In this experiment the maximum shift of a host atom and maximum atomic spin moment of 6 point defects in crystals that contain gallium were computed with PBEsol, and VASP 6.6.1 was used for all runs. The table collects the results.

```json
[
  {"crystal": "Zn2AlGa3O8", "crystal structure": "R-3m", "defect": "Zn-on-Ga antisite, cell of 28 atoms", "max. shift of a host atom (Å)": 0.05, "max. spin moment of an atom (μB)": 0.134},
  {"crystal": "MgAlGaO4", "crystal structure": "Imma", "defect": "Ga vacancy, cell of 27 atoms", "max. shift of a host atom (Å)": 0.19, "max. spin moment of an atom (μB)": 0.368},
  {"crystal": "GaAlN2", "crystal structure": "Cm", "defect": "Ga vacancy (site 2 of 3), cell of 23 atoms", "max. shift of a host atom (Å)": 0.24, "max. spin moment of an atom (μB)": 0.439},
  {"crystal": "Al2GaInN4", "crystal structure": "Pm", "defect": "Al vacancy (site 1 of 2), cell of 31 atoms", "max. shift of a host atom (Å)": 0.37, "max. spin moment of an atom (μB)": 0.448},
  {"crystal": "GaAl3N4", "crystal structure": "P3m1", "defect": "N interstitial, +3% biaxial strain in the (0001) plane, cell of 33 atoms", "max. shift of a host atom (Å)": 0.76, "max. spin moment of an atom (μB)": 0.309},
  {"crystal": "V3Ga3N8", "crystal structure": "Pm", "defect": "V vacancy (site 1 of 3), cell of 27 atoms", "max. shift of a host atom (Å)": 1.16, "max. spin moment of an atom (μB)": 0.231}
]
```

For this set of crystals, knowing the maximum atomic spin moment says little about the maximum shift of a host atom. No crystal here exceeds the V vacancy in V3Ga3N8 in maximum shift of a host atom, which reaches 1.16 Å, and none falls below the Zn-on-Ga antisite in Zn2AlGa3O8, which comes to 0.05 Å.